### Point defects in crystals that contain silicon: change in volume per atom and distance to the site's neighbours

This table covers change in volume per atom and distance to the site's neighbours for 15 point defects in crystals that contain silicon. The numbers come from calculations. They were run in GPAW with PBEsol.

| crystal | crystal structure | defect | change in volume (%) | mean distance to neighbours (Å) |
|---|---|---|---|---|
| SiGe5 | Imm2 | B-doped, +1% biaxial strain in the (001) plane, cell of 30 atoms | -2.177 | 2.1195 |
| SiS2 | I-42d | Mn-doped, cell of 24 atoms | -0.728 | 2.1764 |
| WMoSi2Ge2 | P4mm | V-doped, cell of 24 atoms | -0.586 | 2.6296 |
| SiGe | R3m | S-doped, cell of 30 atoms | -0.399 | 2.4358 |
| Si5Ge7 | P3m1 | 5% P | -0.056 | 2.4246 |
| Si3Ge4Sn | P3m1 | As-doped, cell of 32 atoms | 0.381 | 2.4994 |
| Si3Ge5 | P3m1 | 8.33% Ga | 0.436 | 2.4219 |
| HfTiSi2 | P2_1/m | 25% Sc, −0.8% biaxial strain in the (001) plane | 0.474 | 2.6878 |
| YSi2 | P6/mmm | 6.25% Ge | 0.783 | 2.4272 |
| BaSi2 | P4_332 | 6.25% Ga | 0.818 | 2.5111 |
| Si2GeSnC2 | P3m1 | B-doped, cell of 24 atoms | 1.062 | 2.1313 |
| Si8Ge3C5 | P-4 | B-doped, cell of 32 atoms | 1.176 | 2.0683 |
| ScVSi2S2 | P4mm | In-doped, cell of 24 atoms | 3.173 | 2.6984 |
| SnSiO4 | Cmmm | 6.25% F, +1% biaxial strain in the (001) plane | 4.222 | 1.9888 |
| Si2GeC | Pmn2_1 | 25% In | 10.227 | 2.2348 |

There is no clear trend between the distance to the site's neighbours and the change in volume per atom. High and low values are mixed. 3 of the crystals contain carbon. Their mean distance to the site's neighbours is 2.1448 Å. For the others it is 2.4184 Å.